**Table of band gap and effective electron mass for crystals of space group Pmm2 that contain oxygen**

Here we list 9 crystals of space group Pmm2 that contain oxygen together with their band gap and effective electron mass. The values are results of r2SCAN+rVV10 calculations that we run in VASP 6.6.1. All structures come from a prior relaxation with rev-vdW-DF2. We take the mean atomic mass from the formula, not from the calculations.

| crystal | mean atomic mass (u) | band gap (eV) | electron mass (mₑ) |
|---|---|---|---|
| TaPb2BiO6 | 90 | 1.6 | 0.541 |
| TaPb2SbO6 | 81 | 0.7 | 0.512 |
| TaInPb2O6 | 81 | 2.9 | 0.391 |
| Ba2TaBiO6 | 76 | 2.1 | 1.123 |
| ScTaPb2O6 | 74 | 2.9 | 0.330 |
| TaSn2BiO6 | 72 | 1.9 | 0.624 |
| Sr2TaBiO6 | 66 | 2.0 | 2.482 |
| InPb2PO6 | 66 | 1.7 | 0.325 |
| Ca2TaBiO6 | 57 | 1.7 | 2.087 |

Each step down the group in Ca2TaBiO6 1.7 eV, Sr2TaBiO6 2.0 eV, Ba2TaBiO6 2.1 eV brings a rise in the band gap. The mean atomic mass does not follow the band gap in any clear way here.